## Calculated change in volume per atom and substitution energy of nitrogen-doped crystals that contain oxygen

With r2SCAN in the unnamed plane-wave code, the change in volume per atom and substitution energy were calculated for 7 nitrogen-doped crystals that contain oxygen. The table collects the results.

| crystal | crystal structure | defect | change in volume (%) | substitution energy (eV) |
|---|---|---|---|---|
| Zn2BiSbO6 | R-3 | N-doped, cell of 30 atoms | −1.4 | 4.5 |
| TiNiO3 | R-3 | N-doped, cell of 40 atoms | −0.3 | 4.5 |
| CaCu2O3 | Pmmn | N-doped, cell of 48 atoms | 0.3 | 4.1 |
| TiV3O8 | Cmmm | N-doped, cell of 24 atoms | 2.7 | 3.2 |
| La3AlO | Pm-3m | N-doped, cell of 40 atoms | 0.5 | 2.7 |
| BaRuO3 | R-3m | N-doped, cell of 30 atoms | 0.3 | 2.3 |
| Ni3O8 | R-3 | N-doped, cell of 33 atoms | −0.8 | 1.1 |

The largest change in volume per atom in the table belongs to N-doped TiV3O8, at 2.7 %, and the smallest to N-doped Zn2BiSbO6, at −1.4 %. As far as this table goes, substitution energy does not follow change in volume per atom in any clear way. For the defects, which are all neutral, energies are given relative to the pure elements as the source and sink of atoms.